Degree of spin polarisation near the Fermi level and net spin moment per atom computed for crystals of space group P6/mmm

This table contains calculated values of degree of spin polarisation near the Fermi level and net spin moment per atom for 7 crystals of space group P6/mmm. The calculations used LDA and were carried out in FLEUR. Atomic positions and cell parameters were taken from a preceding PBE relaxation.

| crystal | degree of spin polarisation (%) | net moment per atom (μB) |
|---|---|---|
| PrRh3C2 | 81.8 | 0.35 |
| LaCo5 | 76.6 | 1.11 |
| PrRu3C2 | 83.1 | 0.28 |
| FeGe | 59.8 | 0.62 |
| ScFe5 | 1.3 | 1.37 |
| PrCu3C2 | 73.1 | 0.37 |
| MnB2 | 2.1 | 0.57 |

The largest value of net spin moment per atom is found for ScFe5, the smallest for PrRu3C2. The two values are 1.37 μB and 0.28 μB. In general, where the degree of spin polarisation near the Fermi level is higher, the net spin moment per atom is smaller. LaCo5 and MnB2 deviate from this tendency. LaCo5 has the higher degree of spin polarisation near the Fermi level of the two (76.6 % against 2.1 %), yet its net spin moment per atom is larger than that of MnB2 (1.11 μB against 0.57 μB). Of the crystals in the table, 3 contain praseodymium. Their mean net spin moment per atom is 0.33 μB, compared with 0.92 μB for the others.